Below, defect formation energy, outward shift of the neighbours and maximum gap near the Fermi level for 13 point defects in crystals that contain scandium. All of it was calculated in the unnamed code at the r2SCAN level.

| crystal | crystal structure | defect | defect formation energy (eV) | mean outward shift of neighbours (Å) | max. gap near the Fermi level (eV) |
|---|---|---|---|---|---|
| ScGaCu2O4 | P-3m1 | Ga vacancy, cell of 31 atoms | 6.9 | 0.188 | 1.8 |
| Sc3AlGa2N6 | Cm | Sc vacancy (site 1 of 3), cell of 35 atoms | 9.5 | 0.155 | 1.3 |
| Sc3InN4 | R-3m | Sc vacancy (site 1 of 2), cell of 31 atoms | 10.4 | 0.137 | 1.5 |
| Sc5InN6 | P2/m | N vacancy (site 3 of 4), cell of 23 atoms | 4.4 | 0.072 | 0.5 |
| Sc4AlN5 | R-3m | N vacancy (site 3 of 3), cell of 39 atoms | 4.2 | 0.060 | 0.3 |
| ScAlN2 | Pna2_1 | N vacancy (site 1 of 2), cell of 31 atoms | 4.9 | -0.041 | 1.6 |
| ScAl2N3 | P6_3mc | N vacancy (next to 1 Al and 3 Sc), cell of 47 atoms | 4.6 | -0.058 | 1.2 |
| Ba2ScTaO6 | P4/mmm | Sc-on-Ba antisite, cell of 30 atoms | 0.9 | -0.064 | 2.6 |
| LuScSi2O7 | C2 | O vacancy (site 1 of 4), cell of 32 atoms | 6.4 | -0.076 | 3.1 |
| NaScNCl | R3m | Sc-on-Na antisite, cell of 52 atoms | 0.6 | -0.131 | 3.1 |
| ScZn3AlO6 | R3m | Al-on-Zn antisite (site 2 of 3), cell of 33 atoms | -2.0 | -0.172 | 2.6 |
| Sc3AlIn2N6 | P31m | Al-on-In antisite, cell of 36 atoms | -2.4 | -0.213 | 2.1 |
| Sc2GaInO6 | Cm | O vacancy (next to 2 Ga), cell of 29 atoms | 5.3 | -0.348 | 3.0 |

For the 5 crystals that contain oxygen, the mean maximum gap near the Fermi level comes to 2.6 eV. The others average 1.4 eV. A larger outward shift of the neighbours usually comes with a smaller maximum gap near the Fermi level here, with some exceptions. Compare the Ga vacancy in ScGaCu2O4 and the N vacancy in Sc4AlN5. The outward shift of the neighbours of the Ga vacancy in ScGaCu2O4 is larger (0.188 Å against 0.060 Å), but its maximum gap near the Fermi level is larger (1.8 eV against 0.3 eV).